Table of densities of states near the Fermi level for crystals that contain tantalum

The densities of states near the Fermi level in this table belong to 6 crystals that contain tantalum and result from calculations with PBEsol in FLEUR. The crystal structures were relaxed with PBE before these calculations. The column with the mean atomic mass follows from the formula and does not depend on the calculations.

| crystal | structure | DOS within 0.2 eV of the Fermi level (states/eV per atom) | mean atomic mass (u) |
|---|---|---|---|
| MgTaHg6 | P-6m2 | 0.47 | 176.1 |
| Ta2Sn | P6_3/mmc | 0.82 | 160.2 |
| TaNb | Cmmm | 1.44 | 136.9 |
| HfTiTa2Si4 | Pmm2 | 0.46 | 87.6 |
| TaWSi4 | Cmmm | 0.24 | 79.5 |
| TaAlN2 | P-3m1 | 0.22 | 59.0 |

TaNb has the highest density of states near the Fermi level in the table, 1.44 states/eV per atom, and TaAlN2 has the lowest, 0.22 states/eV per atom. As the mean atomic mass rises, the density of states near the Fermi level tends to rise too. MgTaHg6 does not fit this tendency: its mean atomic mass is higher than that of TaNb (176.1 u against 136.9 u), yet its density of states near the Fermi level is lower, 0.47 states/eV per atom against 1.44 states/eV per atom.